Crystals of the CdI2 type: lattice parameter c, minimum optical phonon frequency and density of states near the Fermi level

The table below lists 8 crystals of the CdI2 type with their lattice parameter c, minimum optical phonon frequency and density of states near the Fermi level, all of them calculated with PBE in GPAW.

```
crystal   c (Å)  min. optical phonon at Γ (cm⁻¹)  DOS within 0.2 eV of the Fermi level (states/eV per atom)
IrTe2    5.5093                              117                                                        0.6
RhTe2    5.4706                              110                                                        0.6
Nb2N     4.8400                              152                                                        0.4
Al2Sn    7.1564                               48                                                        0.5
NaGe2    5.1092                              104                                                        0.5
TiMo2    2.7981                              189                                                        1.1
Ti2O     4.8120                              160                                                        0.4
NiRu2    6.3816                              104                                                        1.4
```

Of all the crystals here, the lattice parameter c is largest for Al2Sn (7.1564 Å) and smallest for TiMo2 (2.7981 Å). If you sort by minimum optical phonon frequency, the lattice parameters c tend to drop as you go, so a higher minimum optical phonon frequency mostly goes with a smaller lattice parameter c. Compare IrTe2 with NaGe2. The minimum optical phonon frequency is higher for IrTe2 (117 cm⁻¹ against 104 cm⁻¹), but the lattice parameter c of IrTe2 is larger (5.5093 Å against 5.1092 Å).